**Calculated elastic constant C11, maximum zone-centre phonon frequency without LO shift, elastic constant C33 and minimum optical phonon frequency for crystals of space group P-6m2**

Here are 17 crystals of space group P-6m2, each with its elastic constant C11, maximum zone-centre phonon frequency without LO shift, elastic constant C33 and minimum optical phonon frequency as calculated by PET-OMat-S. The calculations were run in UPET.

| crystal | C11 (GPa) | max. phonon at Γ, no LO shift (cm⁻¹) | C33 (GPa) | min. optical phonon at Γ (cm⁻¹) |
|---|---|---|---|---|
| Hf6GaSn | 69.95 | 162 | 169 | 50.58 |
| Na6GeS | 24.44 | 195 | 41 | 54.18 |
| InTlCo2Cu2 | 6.83 | 209 | 222 | -46.42 |
| InNi9Sn2 | 117.75 | 251 | 207 | 41.05 |
| Pd3Ge2 | 157.68 | 266 | 172 | -28.62 |
| TiNiPd2Ge2 | 145.35 | 271 | 277 | -42.46 |
| Co3Ni2Cu3 | 234.84 | 312 | 279 | -71.96 |
| Al6NiCu | 111.16 | 343 | 159 | -105.28 |
| La2ZnP2Te | 63.42 | 423 | 83 | 37.57 |
| Co2NiSiGe | 270.14 | 457 | 301 | 92.70 |
| ScV2N2Cl | 217.08 | 495 | 372 | 28.25 |
| Cr2W3N5 | 460.03 | 552 | 570 | 33.32 |
| Nb4VN5 | 575.15 | 653 | 726 | 104.29 |
| TiNb3C2N2 | 486.12 | 697 | 508 | 94.73 |
| Nb3AlN4 | 538.45 | 700 | 755 | 56.18 |
| YNbSN2 | 232.61 | 778 | 241 | 61.28 |
| VWB4 | 567.14 | 947 | 593 | 105.84 |

Crystals with a higher elastic constant C11 tend to have a higher elastic constant C33 as well. One exception is Al6NiCu. Its elastic constant C11 of 111.16 GPa is higher than the 6.83 GPa of InTlCo2Cu2, but its elastic constant C33, at 159 GPa, is lower than that of InTlCo2Cu2, at 222 GPa.

A negative entry among the phonon frequencies should not be read as a real vibration. It is the usual way of writing an imaginary frequency, which tells us that this arrangement of atoms is not stable. One limitation applies throughout: calculations like these do not establish that each crystal can be made, and some are purely hypothetical.